Results for crystals that contain germanium: mean nearest-neighbour distance, formation energy and density

We calculated the mean nearest-neighbour distance, formation energy and density of 9 crystals that contain germanium with r2SCAN+rVV10, using VASP 6.6.1. The values are collected below.

| crystal | mean nearest-neighbour distance (Å) | formation energy (eV/atom) | density (g/cm³) |
|---|---|---|---|
| HfGeN2 (P4/mmm) | 2.26 | −0.70 | 9.938 |
| Ta3Ge2Pb3C4 (P3m1) | 2.24 | 0.68 | 9.924 |
| GeBi2Te4 (R3m) | 3.02 | −0.18 | 7.262 |
| GeC (zinc blende) | 1.98 | 0.30 | 5.837 |
| Ge5Sn3Se8 (Cm) | 2.59 | −0.30 | 5.610 |
| ZrGeO3 (I4/m) | 1.92 | −2.55 | 4.583 |
| MgGeAs2 (I-42d) | 2.48 | −0.35 | 4.189 |
| Si7Ge2C5 (R3m) | 1.96 | 0.06 | 3.605 |
| GeS (zinc blende) | 2.61 | 0.13 | 3.186 |

Across the table the mean nearest-neighbour distance ranges from 1.92 Å for ZrGeO3 to 3.02 Å for GeBi2Te4. The formation energy varies without a clear pattern when the crystals are ordered by mean nearest-neighbour distance. HfGeN2 and Ta3Ge2Pb3C4 are almost equal in mean nearest-neighbour distance, 2.26 Å and 2.24 Å, while the formation energy is −0.70 eV/atom for HfGeN2 and 0.68 eV/atom for Ta3Ge2Pb3C4.